# The outward shift of the neighbours, density of states near the Fermi level, defect formation energy and maximum shift of a host atom of tungsten vacancies from calculation

I ran PBEsol calculations in the unnamed plane-wave code for 9 tungsten vacancies, and the table gives their outward shift of the neighbours, density of states near the Fermi level, defect formation energy and maximum shift of a host atom.

| crystal | crystal structure | defect | mean outward shift of neighbours (Å) | DOS within 0.4 eV of the Fermi level (states/eV per atom) | defect formation energy (eV) | max. shift of a host atom (Å) |
|---|---|---|---|---|---|---|
| WB4 | Immm | W vacancy, +1.5% biaxial strain in the (001) plane, cell of 39 atoms | -0.06 | 0.191 | 4.917 | 0.08 |
| TaWMo | I4mm | W vacancy, cell of 26 atoms | -0.02 | 0.616 | 4.142 | 0.08 |
| Ta3W2 | Fmmm | W vacancy, cell of 34 atoms | -0.03 | 0.934 | 4.056 | 0.11 |
| TaW2Si6 | C2/m | W vacancy, cell of 26 atoms | -0.07 | 0.259 | 3.666 | 0.11 |
| WMo | C2/m | W vacancy (next to 2 Mo and 6 W), cell of 23 atoms | -0.02 | 0.585 | 3.391 | 0.03 |
| W4Si7Ge | Amm2 | W vacancy (next to 3 Ge and 7 Si), cell of 35 atoms | -0.04 | 0.143 | 2.623 | 0.17 |
| W2C | Pbcn | W vacancy, cell of 23 atoms | -0.07 | 0.444 | 2.180 | 0.13 |
| WN | wurtzite | W vacancy, cell of 35 atoms | 0.05 | 0.578 | 1.872 | 0.23 |
| TaWN2 | P-6m2 | W vacancy, cell of 35 atoms | 0.06 | 0.190 | -1.883 | 0.12 |

Crystals with a larger maximum shift of a host atom mostly have a lower defect formation energy. The W vacancy in Ta3W2 does not follow this: its maximum shift of a host atom is larger than that of the W vacancy in WMo (0.11 Å against 0.03 Å), yet its defect formation energy is higher (4.056 eV against 3.391 eV). Of the crystals in the table, the W vacancy in WN has the largest maximum shift of a host atom, at 0.23 Å, and the W vacancy in WMo has the smallest maximum shift of a host atom, at 0.03 Å. For the neutral defects listed, the energies are given for atoms exchanged with the pure elements.